This table contains mean nearest-neighbour distance and ionisation energy of 11 films with (010) faces, computed at the PBE level with VASP.

```
crystal         crystal structure    film  mean nearest-neighbour distance (Å)  ionisation energy (eV)
NbBiO4(010)                  P2/c   5.7 Å                               1.9587                   7.188
HfSnO4(010)                P2_1/m   7.0 Å                               1.9987                   7.165
MgHf2O5(010)                 Cmcm  10.4 Å                               1.9848                   7.096
ZrHfO4(010)                    Pc  10.6 Å                               2.0213                   7.043
Al4SbAsP2(010)                 Cm   4.1 Å                               2.3695                   5.659
GaCuSeS(010)                   Cc   7.8 Å                               2.2930                   5.240
LiBC5(010)                   Amm2  11.5 Å                               1.5287                   5.217
Al2InAs3(010)                Imm2  12.4 Å                               2.4970                   5.129
Ga3AsP2(010)                 Imm2  11.8 Å                               2.3856                   5.111
TlAgSe(010)                  Pnma   9.4 Å                               2.7762                   4.827
LaSi(010)                    Pnma   4.0 Å                               2.6939                   2.622
```

In general, the ionisation energy is lower where the mean nearest-neighbour distance is larger. One exception is given by HfSnO4(010) and LiBC5(010), with values of mean nearest-neighbour distance of 1.9987 Å and 1.5287 Å and values of ionisation energy of 7.165 eV and 5.217 eV. Here the crystal with the larger mean nearest-neighbour distance, HfSnO4(010), has the higher ionisation energy. The 4 crystals that contain oxygen have a mean ionisation energy of 7.123 eV, against 4.829 eV for the remaining crystals. The ionisation energy ranges from 2.622 eV for LaSi(010) to 7.188 eV for NbBiO4(010).